# Calculated maximum atomic spin moment and formation energy of crystals that contain hafnium

The table below lists the maximum atomic spin moment and formation energy of 13 crystals that contain hafnium, calculated with PBE in VASP. Calculations of this kind do not show whether all of these crystals can be made, and some exist only on paper.

```
crystal              max. spin moment of an atom (μB)  formation energy (eV/atom)
Hf2FeRh5B2 (P4/mbm)                               3.1                       -0.69
HfFeCo3Ni3 (P4mm)                                 2.8                       -0.19
ZrHfCr4N6 (P3m1)                                  2.7                       -0.83
HfMnIr2B2 (P-62m)                                 2.1                       -0.66
Hf3V4Fe3Si6 (P-62m)                               2.0                       -0.46
HfMnP (Pnma)                                      1.9                       -1.01
Hf2Ti2Mn2Si5 (Ibam)                               1.8                       -0.59
Hf2VSb3 (Cmcm)                                    0.0                       -0.37
HfCoSn (P-62c)                                    0.0                       -0.43
HfCoP (Pnma)                                      0.0                       -1.14
Hf2V3Si (P6_3/mmc)                                0.0                       -0.31
HfCoGe (Pnma)                                     0.0                       -0.67
HfNiAs (Pnma)                                     0.0                       -0.79
```

Sorting by formation energy does not bring the maximum atomic spin moments into any recognisable pattern. The 3 crystals that contain iron have a mean maximum atomic spin moment of 2.6 μB. The others average 0.8 μB.